For 10 crystals that contain germanium, the table shows minimum direct gaps. These are results of PBE0@PBE calculations run in GPAW 26.7.0. The structures had been relaxed beforehand with r2SCAN. Mean atomic mass is not a calculated result. It follows from the formula.

```
crystal     structure  mean atomic mass (u)  minimum direct gap (eV)
GeSnO4           Pnc2                  42.6                    3.963
HfSi3Ge2N8         C2                  37.1                    4.188
Ge3Sn3N8           Pm                  49.0                    2.675
MgGeN2           R-3m                  31.2                    4.891
SiGe             Pmm2                  50.4                    1.665
Si3Ge3N8         P31c                  29.6                    5.938
Rb2GePbO4          C2                  64.3                    4.687
ZrGeTe4        Cmc2_1                 112.4                    1.608
Mg2CdGe3O6         Cm                  39.6                    3.583
Si3Ge            Cmcm                  39.2                    1.679
```

Si3Ge3N8 has the largest minimum direct gap in the table, at 5.938 eV, and ZrGeTe4 the smallest, at 1.608 eV. On the whole, the minimum direct gap is smaller where the mean atomic mass is higher. One exception: Rb2GePbO4 has a higher mean atomic mass than Si3Ge, 64.3 u against 39.2 u, but a larger minimum direct gap, 4.687 eV against 1.679 eV. Mean minimum direct gap: 4.423 eV for the 4 crystals that contain nitrogen, 2.864 eV for the rest. Mg2CdGe3O6 (39.6 u) and Si3Ge (39.2 u) are close in mean atomic mass, yet their minimum direct gap values, 3.583 eV and 1.679 eV, differ clearly.